# Computed lattice parameter a, band gap, density and formation energy of selected crystals of space group P3m1 that contain sulfur

The table lists the lattice parameter a, band gap, density and formation energy of 10 crystals of space group P3m1 that contain sulfur, as calculated at the PW91 level with SIESTA 5.4.2.

| crystal | a (Å) | band gap (eV) | density (g/cm³) | formation energy (eV/atom) |
|---|---|---|---|---|
| Mg4As2S | 4.46 | 0.00 | 2.4 | -0.615 |
| Hg6SeS5 | 4.26 | 0.00 | 7.5 | -0.442 |
| Cd6SeS5 | 4.21 | 0.86 | 4.8 | -0.718 |
| Mg3TeSeS | 4.31 | 1.48 | 3.0 | -1.199 |
| CdHgTeS | 4.46 | 0.00 | 6.2 | -0.361 |
| MgCd2S3 | 4.13 | 1.65 | 3.8 | -1.033 |
| Hg2SeS | 4.32 | 0.00 | 7.6 | -0.402 |
| Mg3ZnS4 | 4.00 | 2.76 | 2.4 | -1.391 |
| Hg6Te2SeS3 | 4.39 | 0.00 | 7.6 | -0.329 |
| Zn6SeS5 | 3.87 | 1.74 | 4.2 | -0.895 |

Along the series Zn6SeS5 1.74 eV, Cd6SeS5 0.86 eV, Hg6SeS5 0.00 eV, obtained by replacing one element with its heavier group homologues, a steady fall in the band gap is observed. The formation energy and the band gap are found to change in opposite directions in most cases. A departure from this tendency is seen for Zn6SeS5 and Mg3TeSeS. Although the formation energy of Zn6SeS5 (-0.895 eV/atom) is higher than that of Mg3TeSeS (-1.199 eV/atom), its band gap is larger, at 1.74 eV against 1.48 eV. The band gaps from PW91 are in most cases smaller than those found by measurement.